**Worked example: lattice parameter a, minimum optical phonon frequency and maximum zone-centre phonon frequency without LO shift of crystals of space group P3m1**

For this exercise we calculated the lattice parameter a, minimum optical phonon frequency and maximum zone-centre phonon frequency without LO shift of 10 crystals of space group P3m1 with LDA, using GPAW 26.7.0, and collected the results in the table.

| crystal | a (Å) | min. optical phonon at Γ (cm⁻¹) | max. phonon at Γ, no LO shift (cm⁻¹) |
|---|---|---|---|
| AlIn2SbAs2 | 4.2577 | 34.5 | 312 |
| GaIn2SbAs2 | 4.2599 | 32.7 | 251 |
| SiGe3 | 3.9305 | 53.3 | 404 |
| CuSbPCl | 3.6917 | 45.2 | 323 |
| Cd2PI | 4.2855 | 30.6 | 309 |
| GaAlSb2 | 4.2791 | 42.4 | 317 |
| NaBSe2 | 3.5551 | -70.5 | 791 |
| Be2BiI | 4.0862 | 37.3 | 502 |
| GaInAs2 | 4.1063 | 44.6 | 255 |
| Co2NiGe2 | 3.8293 | 98.7 | 362 |

In most cases, the crystal with the higher maximum zone-centre phonon frequency without LO shift has the smaller lattice parameter a. The tendency does not hold for GaAlSb2 and GaInAs2. The maximum zone-centre phonon frequency without LO shift of GaAlSb2 is higher, 317 cm⁻¹ against 255 cm⁻¹, but its lattice parameter a, 4.2791 Å, is larger than that of GaInAs2, 4.1063 Å. No crystal in the table exceeds Cd2PI in lattice parameter a (4.2855 Å), and none falls below NaBSe2 (3.5551 Å).

A frequency printed with a minus sign in this table is not a real negative frequency. It marks an imaginary one, and that is the sign that the structure is unstable in this form. Whether all of these crystals can be made is not something these calculations can show, and some of them exist only on paper.